**Calculated formation energy, band gap and volume per atom of crystals that contain lithium**

Here 11 crystals that contain lithium are compared by their formation energy, band gap and volume per atom, each value calculated with PBEsol as implemented in VASP 6.6.1.

```json
[
  {"crystal": "Na3LiBr4 (Pm-3m)", "formation energy (eV/atom)": -1.654, "band gap (eV)": 4.2, "volume per atom (Å³)": 24.7},
  {"crystal": "Li3AgH8N4 (I-4)", "formation energy (eV/atom)": -0.420, "band gap (eV)": 1.8, "volume per atom (Å³)": 8.2},
  {"crystal": "Li2NbVO6 (Fm-3m)", "formation energy (eV/atom)": -2.350, "band gap (eV)": 0.6, "volume per atom (Å³)": 11.0},
  {"crystal": "LiAuI2 (R3m)", "formation energy (eV/atom)": -0.693, "band gap (eV)": 0.5, "volume per atom (Å³)": 31.9},
  {"crystal": "KNa4LiSb2 (R-3m)", "formation energy (eV/atom)": -0.410, "band gap (eV)": 0.3, "volume per atom (Å³)": 29.6},
  {"crystal": "LiNb (CsCl type)", "formation energy (eV/atom)": 0.688, "band gap (eV)": 0.0, "volume per atom (Å³)": 14.8},
  {"crystal": "LiSbTe2 (P-42_1m)", "formation energy (eV/atom)": -0.398, "band gap (eV)": 0.0, "volume per atom (Å³)": 29.0},
  {"crystal": "NaLiTeSe (P3m1)", "formation energy (eV/atom)": -0.704, "band gap (eV)": 0.0, "volume per atom (Å³)": 25.1},
  {"crystal": "LiZn2Al2 (P4/nmm)", "formation energy (eV/atom)": 0.018, "band gap (eV)": 0.0, "volume per atom (Å³)": 17.3},
  {"crystal": "CaLiIn2 (F-43m)", "formation energy (eV/atom)": -0.315, "band gap (eV)": 0.0, "volume per atom (Å³)": 23.2},
  {"crystal": "LiTlC (half-Heusler)", "formation energy (eV/atom)": 0.764, "band gap (eV)": 0.0, "volume per atom (Å³)": 14.0}
]
```

As a rule, though not without exceptions, a higher formation energy goes with a smaller band gap in this table. Compare KNa4LiSb2 with NaLiTeSe. With -0.410 eV/atom against -0.704 eV/atom, KNa4LiSb2 has the higher formation energy, and still its band gap is larger: 0.3 eV against 0.0 eV. At the top of the range stands LiTlC, with a formation energy of 0.764 eV/atom. At the bottom stands Li2NbVO6, with -2.350 eV/atom.